## Elastic constant C44, minimum optical phonon frequency and elastic constant C12 in a set of crystals of space group I4/mmm

For 12 crystals of space group I4/mmm, the table lists the elastic constant C44, minimum optical phonon frequency and elastic constant C12 as computed with PET-OMat-S. I ran all calculations in UPET.

```
crystal   C44 (GPa)  min. optical phonon at Γ (cm⁻¹)  C12 (GPa)
GaRu3         102.7                            113.0     242.13
Pt5Ir4        122.2                             93.5     191.94
Ta8Pt          63.1                             87.0     158.40
Al2Co         125.0                            218.6     151.10
Ta2Cu3         95.8                             83.6     145.60
Fe3Co2        119.8                            164.7     144.07
V3Ni2          82.7                            110.5     125.84
YSc4N5        146.9                            126.2      76.40
Fe4Co3Ni      116.6                            117.7      56.10
Al4In          11.8                             32.5      48.63
Ca2PbN2        52.4                            -52.1      46.34
CsTi2P2         8.4                             39.5      39.29
```

The minimum optical phonon frequency ranges from -52.1 cm⁻¹ for Ca2PbN2 to 218.6 cm⁻¹ for Al2Co. Crystals with a higher minimum optical phonon frequency tend to have a higher elastic constant C44 as well. An exception: GaRu3 has a higher minimum optical phonon frequency than Pt5Ir4 (113.0 cm⁻¹ against 93.5 cm⁻¹), yet its elastic constant C44 of 102.7 GPa is lower than the 122.2 GPa of Pt5Ir4. Where a phonon frequency in this table is negative, it represents an imaginary mode. I take this as evidence that the structure is not stable in this form.